**Crystals of two elements: Fermi velocity and density of states near the Fermi level**

Using ABINIT 10.8.3 with PBE, we calculated the Fermi velocity and density of states near the Fermi level of 13 crystals of two elements. The results are tabulated here. Before the present calculations, each structure was relaxed with LDA. The mean atomic mass is not a calculated result but follows from the formula.

```
crystal              mean Fermi velocity (×10⁵ m/s)  DOS within 0.2 eV of the Fermi level (states/eV per atom)  mean atomic mass (u)
Au3Sn (P-6m2)                                 11.49                                                        0.3                 177.4
Ta3Mo (P4/mmm)                                 5.57                                                        1.1                 159.7
IrMo (WC type)                                 5.87                                                        0.8                 144.1
AgMo (WC type)                                 6.00                                                        0.7                 101.9
AlAg3 (Fm-3m)                                 13.66                                                        0.3                  87.6
AlRu3 (Fm-3m)                                  1.79                                                        1.3                  82.5
CuMo (WC type)                                 5.76                                                        0.7                  79.7
CoCu2 (fluorite)                               1.54                                                        1.7                  62.0
AlMo (WC type)                                 5.95                                                        0.6                  61.5
AlCu3 (Fm-3m)                                 11.71                                                        0.3                  54.4
V2Co (antifluorite)                            2.40                                                        1.7                  53.6
Ti3Al (Fm-3m)                                  2.15                                                        1.2                  42.6
CoSi2 (fluorite)                               7.61                                                        0.3                  38.4
```

We find the lowest Fermi velocity for CoCu2, 1.54 ×10⁵ m/s, and the highest for AlAg3, 13.66 ×10⁵ m/s. In general, density of states near the Fermi level falls as Fermi velocity rises in this set. For V2Co and AlRu3, the trend is reversed: 2.40 ×10⁵ m/s against 1.79 ×10⁵ m/s in Fermi velocity, but 1.7 states/eV per atom against 1.3 states/eV per atom in density of states near the Fermi level, so the density of states near the Fermi level of V2Co is higher.